# Table of formation energy, density and lattice parameter a for crystals of space group Pmn2_1 that contain silicon

For 11 crystals of space group Pmn2_1 that contain silicon I ran PBE calculations in CP2K. The table shows the resulting formation energy, density and lattice parameter a.

| crystal | formation energy (eV/atom) | density (g/cm³) | a (Å) |
|---|---|---|---|
| PtIrSiGe | -0.5281 | 13.0 | 3.644 |
| CoPtSiGe | -0.4187 | 10.2 | 3.536 |
| Lu2Ru2SiGe | -0.7456 | 10.2 | 4.299 |
| Pd2SiGe | -0.4648 | 8.1 | 3.483 |
| CoPdSiGe | -0.3088 | 7.7 | 3.377 |
| PdRuSi2 | -0.5760 | 7.7 | 3.137 |
| CoNiSiGe | -0.3237 | 7.1 | 3.267 |
| Sc2Ru2SiGe | -0.7776 | 6.5 | 4.230 |
| TiPdSi2 | -0.4875 | 6.0 | 3.907 |
| ZrNiSi2 | -0.6382 | 5.9 | 3.873 |
| TiNiSi2 | -0.5359 | 5.2 | 3.805 |

As a rough trend, the entries with a higher formation energy have a smaller lattice parameter a. One case that doesn't fit is CoPtSiGe compared with PdRuSi2. The formation energy of CoPtSiGe is -0.4187 eV/atom and that of PdRuSi2 is -0.5760 eV/atom, but the lattice parameter a of CoPtSiGe (3.536 Å) is larger than the 3.137 Å of PdRuSi2. I also see this with TiPdSi2 compared to TiNiSi2. The formation energy of TiPdSi2 is higher, -0.4875 eV/atom against -0.5359 eV/atom, while its lattice parameter a is larger, 3.907 Å against 3.805 Å. Lu2Ru2SiGe has the largest lattice parameter a in the table at 4.299 Å, and PdRuSi2 has the smallest lattice parameter a at 3.137 Å. Going down the group (CoNiSiGe 3.267 Å, CoPdSiGe 3.377 Å, CoPtSiGe 3.536 Å), the lattice parameter a rises at every step.

As a caveat, this kind of calculation can't tell which of these crystals can be made, and a few exist only on paper.